For 10 lead-doped crystals that contain oxygen, we calculated the distance to the site's neighbours and change in volume per atom with PET-OMat-S, using UPET, and gathered the results in the table.

\begin{tabular}{lrrrr}
\hline
crystal & crystal structure & defect & mean distance to neighbours (Å) & change in volume (\%) \\
\hline
VAlO4 & I-4m2 & Pb-doped, cell of 30 atoms & 2.2171 & 9.285 \\
ScAl2InO6 & R3 & Pb-doped, cell of 40 atoms & 2.2883 & 6.520 \\
GeO2 & P4\_2/mnm & Pb-doped, cell of 24 atoms & 2.1172 & 6.252 \\
LiTaO3 & R3c & Pb-doped, cell of 40 atoms & 2.5249 & 5.843 \\
Al2O3 & R-3c & Pb-doped, cell of 40 atoms & 2.2585 & 4.771 \\
VAg3O4 & C2/c & Pb-doped, cell of 32 atoms & 2.4964 & 1.916 \\
Na2H6SeSO10 & P1 & Pb-doped, cell of 40 atoms & 2.6363 & 1.864 \\
LiInO & P4/mmm & Pb-doped, cell of 24 atoms & 2.4031 & 1.758 \\
InCu3O2 & R-3m & Pb-doped, cell of 24 atoms & 2.5104 & 0.967 \\
LaBiO3 & R3c & Pb-doped, cell of 30 atoms & 2.5572 & 0.449 \\
\hline
\end{tabular}

There is a clear tendency here for a larger distance to the site's neighbours to come with a smaller change in volume per atom. Compare Pb-doped LiTaO3 with Pb-doped LiInO. Pb-doped LiTaO3 has a larger distance to the site's neighbours, 2.5249 Å against 2.4031 Å, and still its change in volume per atom, at 5.843 %, is larger than that of Pb-doped LiInO, at 1.758 %. Pb-doped VAlO4 has the largest change in volume per atom in the table, at 9.285 %, and Pb-doped LaBiO3 the smallest, at 0.449 %.